The table lists Debye temperature, volume per atom, Poisson's ratio and longitudinal speed of sound for 15 crystals of space group Cm. All values were calculated with PBEsol in the unnamed code.

```
crystal        elastic Debye temperature (K)  volume per atom (Å³)  Poisson's ratio  longitudinal speed of sound (km/s)
Si2C                                     783                13.325            0.240                                 9.6
ScAlO3                                   587                10.667            0.346                                 8.0
Si4GeSn2C5                               602                13.560            0.248                                 7.5
Zr4Si7Ge                                 558                16.481            0.202                                 7.1
ScAl2InO6                                451                10.622            0.388                                 6.9
AlB2SbAsP                                508                17.297            0.217                                 6.6
Sc2AlIn3N6                               436                14.103            0.341                                 6.4
AlIn2BP4                                 391                20.140            0.284                                 5.8
CrPd3Pt                                  322                14.315            0.339                                 4.7
AlGaIn3As5                               275                25.850            0.280                                 4.4
ZnInCuSe3                                242                23.496            0.329                                 4.1
Ga3BSb3N                                 236                21.470            0.324                                 3.9
Ge3Sn3Te3Se2S                            241                25.984            0.227                                 3.6
Gd3GaO6                                  259                14.828            0.287                                 3.5
ZnHg3Se4                                 163                27.088            0.360                                 3.1
```

The largest volume per atom belongs to ZnHg3Se4 (27.088 Å³). The smallest volume per atom belongs to ScAl2InO6 (10.622 Å³). Debye temperature and volume per atom tend to move in opposite directions. Where the Debye temperature is higher, the volume per atom is mostly smaller.

Take Si4GeSn2C5 and ScAl2InO6. Si4GeSn2C5 has the higher Debye temperature, 602 K against 451 K. But its volume per atom is larger, 13.560 Å³ against 10.622 Å³. The same happens with Zr4Si7Ge and Sc2AlIn3N6. Here Zr4Si7Ge has a higher Debye temperature (558 K, compared with 436 K for Sc2AlIn3N6). Its volume per atom, however, is larger. The values are 16.481 Å³ for Zr4Si7Ge and 14.103 Å³ for Sc2AlIn3N6. Group the crystals by whether they contain selenium. There are 3 that do, with a mean volume per atom of 25.523 Å³. The others have a mean of 16.055 Å³. These results say nothing about whether the crystals can all be made. Some are known only on paper.